# Films that contain antimony: calculated minimum direct gap and ionisation energy

Using HSE06@PBE as implemented in GPAW 26.7.0, we computed the minimum direct gap and ionisation energy of 13 films that contain antimony. The table below summarizes these values. The calculations start from structures that had already been relaxed with r2SCAN.

| crystal | crystal structure | film | minimum direct gap (eV) | ionisation energy (eV) |
|---|---|---|---|---|
| Na3Sb(0001) | P6_3/mmc | 19.1 Å | 1.1 | 3.126 |
| AlIn2Sb3(11-20) | P3m1 | 6.8 Å | 1.1 | 5.025 |
| AlIn2SbAs2(010) | Imm2 | 8.6 Å | 1.3 | 4.969 |
| Ga6SbAs5(10-10) | P31m | 18.2 Å | 1.3 | 5.073 |
| GaAlSb2(010) | Pmc2_1 | 7.5 Å | 1.4 | 5.003 |
| Ga6Sb2AsP3(100) | C2 | 12.3 Å | 1.4 | 5.227 |
| NaMgSb(100) | P4/nmm | 11.5 Å | 1.4 | 4.504 |
| AlGaSbAs(11-20) | P3m1 | 6.3 Å | 1.5 | 5.399 |
| AlInSbP(11-20) | P3m1 | 8.5 Å | 1.8 | 5.452 |
| Al4SbAs3(010) | Cm | 8.2 Å | 2.0 | 5.578 |
| InAlSb2(11-20) | P3m1 | 4.5 Å | 2.0 | 5.521 |
| Al6SbAs3P2(010) | Cm | 18.2 Å | 2.1 | 5.481 |
| CsSbF6(11-20) | R-3 | 7.6 Å | 8.0 | 11.354 |

The ionisation energy ranges from 3.126 eV for Na3Sb(0001) up to 11.354 eV for CsSbF6(11-20). The ionisation energy and the minimum direct gap largely move together, so a higher ionisation energy mostly comes with a larger minimum direct gap. The trend does not hold for AlIn2Sb3(11-20) and NaMgSb(100). Although the ionisation energy of AlIn2Sb3(11-20), 5.025 eV, is higher than that of NaMgSb(100), 4.504 eV, its minimum direct gap is smaller, at 1.1 eV against 1.4 eV.